Calculated ionisation energy, minimum direct gap and electron affinity of films that contain oxygen

We report the ionisation energy, minimum direct gap and electron affinity of 6 films that contain oxygen, calculated at the PBEsol level with CP2K 2026.2. Crystal structures were relaxed beforehand with PBE.

```
crystal,crystal structure,film,ionisation energy (eV),minimum direct gap (eV),electron affinity (eV)
MgSiO3(11-20),R3c,7.3 Å,6.90,3.39,3.5
Ta2O5(010),Cmmm,6.6 Å,5.67,2.94,3.9
Zr3HfO8(010),Immm,10.4 Å,7.07,2.68,4.5
ZrTiN2O(010),Cc,10.8 Å,5.86,1.58,4.3
Cu2O(111),Pn-3m,7.5 Å,5.08,0.49,4.6
Rb2O(10-11),R-3m,18.2 Å,1.72,0.35,1.4
```

In general, minimum direct gap and ionisation energy rise together in this set. Compared with Zr3HfO8(010), MgSiO3(11-20) has a larger minimum direct gap (3.39 eV versus 2.68 eV) and yet a lower ionisation energy (6.90 eV versus 7.07 eV).